**Band gaps for crystals that contain hydrogen**

Set: 7 crystals that contain hydrogen. Quantities: band gaps. Source: PBE calculations in CP2K. Before these calculations, the geometries were relaxed with PBE+D3(BJ). The column of mean atomic mass needs no calculation. The formula fixes it.

```
crystal,mean atomic mass (u),band gap (eV)
CoSnH3 (Cmcm),36.1,0.00
TaNbH2S6 (R3),46.8,0.00
TiSb2H2O6 (P-3m1),35.4,2.26
ZrSb2H2O6 (P-3m1),39.3,3.10
HfSb2H2O6 (P-3m1),47.3,2.94
TaNbH2O6 (R3),37.2,2.67
TaNbH2Se6 (R3),75.0,0.00
```

The mean atomic mass and the band gap show no clear relation in this table.

Band gaps from PBE tend to be smaller than measured band gaps.